Below are 6 crystals that contain tellurium with their density and bulk modulus, each calculated with SevenNet-0 using SevenNet 0.13.0.

| crystal | density (g/cm³) | bulk modulus (GPa) |
|---|---|---|
| Ag2Te (Cmce) | 7.763 | 52 |
| Au2HgSiTe4 (I-42m) | 7.347 | 44 |
| ZnGeTe2 (R-3m) | 6.374 | 48 |
| Sc2GeTe4 (Cmme) | 5.376 | 40 |
| ZnCd2TeSeS (Pmm2) | 5.146 | 44 |
| MgZnCd3Te5 (R3m) | 5.113 | 36 |

In this table, Ag2Te has the highest bulk modulus, at 52 GPa, and MgZnCd3Te5 the lowest, at 36 GPa. As a rule, the density is higher where the bulk modulus is higher, with some exceptions. The trend does not hold for ZnGeTe2 and Au2HgSiTe4. With 48 GPa against 44 GPa, ZnGeTe2 has the higher bulk modulus, and still its density, at 6.374 g/cm³, is lower than that of Au2HgSiTe4, at 7.347 g/cm³.